## Calculated volume per atom and elastic constant C11 of crystals of space group P4/mmm that contain oxygen

Table 1 lists the volume per atom and elastic constant C11 of 14 crystals of space group P4/mmm that contain oxygen, calculated at the SevenNet-0 level with SevenNet 0.13.0.

```
crystal     volume per atom (Å³)  C11 (GPa)
K6IBrO2                   30.204      40.27
NaInO                     17.385      59.70
Ba2CoNiO5                 14.222     162.36
SrGe2PbO6                 11.661     249.63
Ba2Sn3PbO9                14.478     250.84
CaSnSO2                   16.683     255.96
Sr2TaSnO6                 13.910     284.34
Ba3Zr2TaO9                15.003     289.28
Ba3Zr2HfO9                15.214     292.03
BaZrAl2O6                 10.889     303.74
TiTaPb2O6                 13.216     303.92
Sr2TaFeO6                 13.081     313.89
SrCaNb2O6                 13.466     331.62
CaZrAl2O6                 10.059     359.19
```

Crystals with a higher elastic constant C11 tend to have a smaller volume per atom. For Ba3Zr2HfO9 and SrGe2PbO6, the trend does not hold: the elastic constant C11 is 292.03 GPa for Ba3Zr2HfO9 and 249.63 GPa for SrGe2PbO6, whereas the volume per atom is 15.214 Å³ and 11.661 Å³, respectively, so the volume per atom of Ba3Zr2HfO9 is larger. Nor does the tendency hold for CaSnSO2 and Ba2CoNiO5. Here the elastic constant C11 of CaSnSO2, 255.96 GPa, is higher than the 162.36 GPa of Ba2CoNiO5, but the corresponding volume per atom values are 16.683 Å³ and 14.222 Å³, so the volume per atom of CaSnSO2 is larger. At 30.204 Å³, the volume per atom of K6IBrO2 is the largest in the table. That of CaZrAl2O6, 10.059 Å³, is the smallest.